GPAW was used with PBE+D3(BJ) to calculate volume per atom and band gap. The calculations cover 16 crystals that contain indium. The table below gives the results. The mean atomic mass is not a calculated result. It follows directly from the chemical formula.

| crystal | mean atomic mass (u) | volume per atom (Å³) | band gap (eV) |
|---|---|---|---|
| Li3AlGaInO6 (Cm) | 27 | 9.40 | 3.332 |
| AlInP2 (Pmn2_1) | 51 | 22.66 | 1.379 |
| In4P3Cl3 (P-1) | 66 | 24.35 | 0.000 |
| Ga3InAs2P2 (Cm) | 67 | 23.04 | 0.674 |
| In2NCl (Pmn2_1) | 70 | 24.00 | 1.088 |
| In2CdAg2S5 (P3m1) | 72 | 25.49 | 0.000 |
| In4SeS3 (P3m1) | 79 | 26.88 | 0.680 |
| VInSe4 (P2/m) | 80 | 22.00 | 0.000 |
| AlIn3TeSe3 (P3m1) | 92 | 29.03 | 0.193 |
| AlGa2In9Te3Se9 (P31m) | 96 | 29.13 | 0.163 |
| Al2Ga5InTe8 (P3m1) | 96 | 30.63 | 0.211 |
| In8Te3Se3S2 (P3m1) | 100 | 30.48 | 0.165 |
| InCuI3Br (Cm) | 106 | 31.66 | 0.181 |
| In3SbTe3Se3 (Pm) | 109 | 27.59 | 0.000 |
| In2Sb2Te5Se (Cm) | 119 | 29.61 | 0.000 |
| GaInBi2 (P3m1) | 151 | 34.99 | 0.000 |

The volume per atom is largest for GaInBi2 (34.99 Å³) and smallest for Li3AlGaInO6 (9.40 Å³). Sorting by mean atomic mass gives a rough picture of the volume per atom. Crystals with a higher mean atomic mass mostly also have a larger volume per atom. Compare VInSe4 with In4P3Cl3. The mean atomic mass is 80 u for VInSe4 and 66 u for In4P3Cl3, so it is higher for VInSe4. The volume per atom is 22.00 Å³ for VInSe4 and 24.35 Å³ for In4P3Cl3, which is smaller for VInSe4.

Calculations with PBE+D3(BJ) usually underestimate band gaps compared with measurements.